# Crystals of space group P3m1: lattice parameter a and density

The lattice parameter a and density of 6 crystals of space group P3m1 were calculated with LDA+SOC in the unnamed plane-wave code and are tabulated below. The column for mean atomic mass reflects the formula alone, not the calculations.

| crystal | a (Å) | density (g/cm³) | mean atomic mass (u) |
|---|---|---|---|
| Al2AsP | 3.90 | 3.14 | 40.0 |
| Al4TeSe2S | 3.74 | 3.60 | 53.2 |
| Si2GeSn | 4.03 | 4.38 | 61.9 |
| NaInI4 | 4.24 | 5.41 | 107.6 |
| ZrHfSe2S2 | 3.63 | 6.14 | 82.0 |
| WMoSe2S2 | 3.19 | 7.64 | 83.6 |

Crystals with a higher density generally have a higher mean atomic mass. The tendency does not hold for ZrHfSe2S2 and NaInI4: the density of ZrHfSe2S2 is higher (6.14 g/cm³ against 5.41 g/cm³), while its mean atomic mass is lower (82.0 u against 107.6 u). More room per atom, 32.99 Å³ in NaInI4 against 22.17 Å³ in ZrHfSe2S2, accounts for the lower density of NaInI4, despite its heavier atoms. Among these crystals the density is highest for WMoSe2S2 (7.64 g/cm³) and lowest for Al2AsP (3.14 g/cm³).